## Calculated volume per atom, minimum optical phonon frequency and formation energy of crystals of three elements

For 18 crystals of three elements, the table gives volume per atom, minimum optical phonon frequency and formation energy. The values come from LDA calculations that I run in VASP 6.6.1. The column with the mean atomic mass needs no calculation beyond the formula.

```
crystal	structure	volume per atom (Å³)	mean atomic mass (u)	min. optical phonon at Γ (cm⁻¹)	formation energy (eV/atom)
MoGeO4	Cmmm	9.983	38.8	99.66	-2.144
Sc2AlN3	I4/mmm	10.137	26.5	151.22	-1.973
GaAl3N4	P-43m	10.489	25.8	248.24	-1.492
AlCo2Mo	Heusler	11.960	60.2	160.90	-0.226
Ni2PdSn	Heusler	13.218	85.6	162.01	-0.279
W3Si4Ge2	C2/m	13.719	89.9	123.00	-0.281
LuInN2	P3m1	15.386	79.5	92.63	-1.083
IrMoSi	half-Heusler	16.145	105.4	250.48	-0.280
InAuO	P4/mmm	16.616	109.3	-45.05	-0.109
Zn2SeS	P3m1	20.154	60.4	59.48	-0.764
NaMoS3	cubic perovskite	20.227	43.0	-58.55	-0.590
TaNbBi2	Imm2	21.964	173.0	83.36	0.353
Cd3SiTe	Pmmm	23.612	98.6	22.72	0.169
Zn2AsBr	P3m1	23.705	71.4	37.91	-0.378
ScInSe3	P6_3/mmc	25.516	79.3	31.45	-0.947
InAgSe2	P-4m2	26.450	95.2	32.48	-0.343
Ga2InSb3	Imm2	29.667	103.3	44.84	-0.101
In2TeSe	R3m	30.776	109.1	36.47	-0.359
```

On the whole, the minimum optical phonon frequency falls as the volume per atom rises: where the volume per atom is larger, the minimum optical phonon frequency tends to be lower. Compare IrMoSi with MoGeO4. The volume per atom is 16.145 Å³ for IrMoSi and 9.983 Å³ for MoGeO4. The minimum optical phonon frequency is 250.48 cm⁻¹ and 99.66 cm⁻¹. So IrMoSi has the larger volume per atom and yet the higher minimum optical phonon frequency. Ga2InSb3 and InAuO break the trend too: Ga2InSb3 has the larger volume per atom (29.667 Å³ against 16.616 Å³), yet its minimum optical phonon frequency of 44.84 cm⁻¹ is higher than the -45.05 cm⁻¹ of InAuO. The minimum optical phonon frequency ranges from -58.55 cm⁻¹ for NaMoS3 up to 250.48 cm⁻¹ for IrMoSi. Of the crystals in the table, 3 contain aluminium. Their mean minimum optical phonon frequency is 186.79 cm⁻¹, against 64.86 cm⁻¹ for the others. I list imaginary phonon frequencies as negative numbers here. Any negative entry therefore means that the structure is not stable in this form.